The table below collects the defect formation energy, outward shift of the neighbours and gap between filled and empty levels of 10 point defects in crystals that contain silicon, all of which were calculated with r2SCAN in VASP 6.6.1.

```
crystal   crystal structure                                                defect  defect formation energy (eV)  mean outward shift of neighbours (Å)  gap between filled and empty levels (eV)
NaSi2                P4_132                          Na vacancy, cell of 23 atoms                          1.98                                −0.012                                       0.0
SiC             zinc blende                    C-on-Si antisite, cell of 54 atoms                          4.69                                −0.183                                       1.7
Si7Ge                    Pm                          Ge vacancy, cell of 31 atoms                          3.84                                −0.154                                       0.0
Si3Ge3N8               R-3m     Ge-on-Si antisite (4-fold site), cell of 28 atoms                          2.12                                 0.068                                       2.4
HfPtSi                 Pnma                   Pt-on-Si antisite, cell of 24 atoms                          1.25                                 0.047                                       0.0
Si3Sn                 P-4m2  Si vacancy (next to 2 Si and 2 Sn), cell of 31 atoms                          1.97                                −0.466                                       0.1
Ru4Si3Ge                 R3                   Ru-on-Ge antisite, cell of 32 atoms                          2.25                                −0.030                                       0.0
Si10GeSn                 Cm           Si vacancy (site 2 of 10), cell of 35 atoms                          1.94                                −0.418                                       0.0
SiGe                  I-4m2  Si vacancy (next to 2 Ge and 2 Si), cell of 29 atoms                          3.55                                −0.207                                       0.0
ZrSi5N8                 I-4            Si vacancy (site 1 of 2), cell of 27 atoms                          8.02                                −0.105                                       0.6
```

Within this set, the Ge-on-Si antisite in Si3Ge3N8 has the largest outward shift of the neighbours, at 0.068 Å, whereas the Si vacancy in Si3Sn has the smallest outward shift of the neighbours, at −0.466 Å. In this table, the gap between filled and empty levels and the outward shift of the neighbours do not appear to be related in any clear way.

The defect energies are those of neutral defects, with atoms exchanged with the pure elements.